Mean nearest-neighbour distance and surface energy for a set of films with (001) faces that contain germanium

The table below gives the mean nearest-neighbour distance and surface energy of 14 films with (001) faces that contain germanium, calculated with MACE-MPA-0 in MACE 0.3.16.

| crystal | crystal structure | film | mean nearest-neighbour distance (Å) | surface energy (J/m²) |
|---|---|---|---|---|
| IrGe(001) | Pnma | 12.5 Å | 2.478 | 1.330 |
| CoNiSiGe(001) | P2_1/m | 5.8 Å | 2.298 | 1.379 |
| NiPdGe(001) | P4/nmm | 12.6 Å | 2.459 | 1.186 |
| TiGe2(001) | Fddd | 10.9 Å | 2.629 | 1.416 |
| MnGe(001) | P2_13 | 9.5 Å | 2.461 | 1.243 |
| GeSnO4(001) | P-42_1m | 6.1 Å | 1.836 | 0.896 |
| NiRuGe2(001) | P2_1 | 14.2 Å | 2.427 | 1.513 |
| MoGe2(001) | Pnma | 8.5 Å | 2.598 | 1.965 |
| Ge(001) | Pm-3m | 13.5 Å | 2.631 | 0.414 |
| MnAlGe(001) | P4/nmm | 11.7 Å | 2.553 | 1.356 |
| Al2Ga2GeO8(001) | C2/m | 15.2 Å | 1.842 | 1.144 |
| CoIrSiGe(001) | P2_1 | 14.3 Å | 2.371 | 1.788 |
| HfCo4Ge6(001) | I-42m | 12.8 Å | 2.350 | 1.313 |
| NiPd2RuGe2(001) | P-4m2 | 6.4 Å | 2.571 | 1.141 |

Of the crystals in the table, MoGe2(001) has the highest surface energy, at 1.965 J/m², and Ge(001) has the lowest surface energy, at 0.414 J/m². There is no evident connection between the surface energy and the mean nearest-neighbour distance among these crystals. Al2Ga2GeO8(001) and NiPd2RuGe2(001) have nearly the same surface energy (1.144 J/m² and 1.141 J/m²) but clearly different values of mean nearest-neighbour distance (1.842 Å and 2.571 Å).